# Computed density, longitudinal speed of sound and shear modulus for crystals of three elements

For 11 crystals of three elements, we calculated the density, longitudinal speed of sound and shear modulus. The calculations used PBEsol and were carried out in the unnamed code.

```
crystal,structure,density (g/cm³),longitudinal speed of sound (km/s),shear modulus (GPa)
ZrTa8Nb,P-1,15.0,4.11,51
HfTa2C3,I4/mmm,14.1,6.58,224
TaMoN,R3m,12.9,5.66,84
NiPt3As8,R-3,10.0,5.12,85
TaMoC2,R3m,9.5,5.71,49
Pd3PtSi4,Pm,8.9,5.54,72
InNi3Sn2,P6/mmm,8.7,4.86,59
ZrTaAl2,P4/mmm,7.8,5.36,65
ScIrSi3,I4mm,6.7,5.41,42
Mg4TeS3,Pm,2.7,5.12,15
NaAlS2,I-42d,2.1,4.93,12
```

The shear modulus is highest for HfTa2C3 (224 GPa) and lowest for NaAlS2 (12 GPa). Look down the table, and a pattern appears. A higher density generally goes with a higher shear modulus. ZrTa8Nb and NiPt3As8 break the pattern. The density of ZrTa8Nb, 15.0 g/cm³, is higher than the 10.0 g/cm³ of NiPt3As8. Even so, its shear modulus is lower: 51 GPa against 85 GPa.